## Band gap, volume per atom and effective electron mass of crystals of space group C2

Below are 15 crystals of space group C2 with their band gap, volume per atom and effective electron mass. I computed every value in the unnamed code at the PBE level.

| crystal | band gap (eV) | volume per atom (Å³) | electron mass (mₑ) |
|---|---|---|---|
| NaLi3Al4O8 | 4.288 | 11.351 | 0.464 |
| Si4GeC3O16 | 5.149 | 11.692 | 0.786 |
| ZnSi2SnO7 | 2.962 | 11.696 | 0.376 |
| InB3O6 | 3.241 | 12.448 | 0.597 |
| LuTaO4 | 2.997 | 12.885 | 2.092 |
| ScInGe2O7 | 2.764 | 13.153 | 0.365 |
| V2ZnCdO7 | 2.461 | 13.550 | 1.843 |
| SiGeO4 | 4.149 | 16.133 | 0.590 |
| SrCaAg4O4 | 1.405 | 18.904 | 0.953 |
| SrCdAg4O4 | 0.541 | 18.995 | 0.499 |
| Ge3Se2O4 | 1.008 | 20.459 | 0.320 |
| Al3In2As5 | 0.808 | 25.665 | 0.058 |
| Sn3Se2O4 | 0.730 | 25.798 | 0.278 |
| Hg4GeSnSe8 | 0.323 | 29.167 | 0.056 |
| Pb4Te2SeS | 0.597 | 32.498 | 0.180 |

Of all the crystals here, Pb4Te2SeS has the largest volume per atom (32.498 Å³) and NaLi3Al4O8 the smallest volume per atom (11.351 Å³). Crystals with a larger band gap mostly have a smaller volume per atom. Compare SiGeO4 with ZnSi2SnO7. With 4.149 eV against 2.962 eV, SiGeO4 has a larger band gap, yet its volume per atom of 16.133 Å³ is larger than the 11.696 Å³ of ZnSi2SnO7.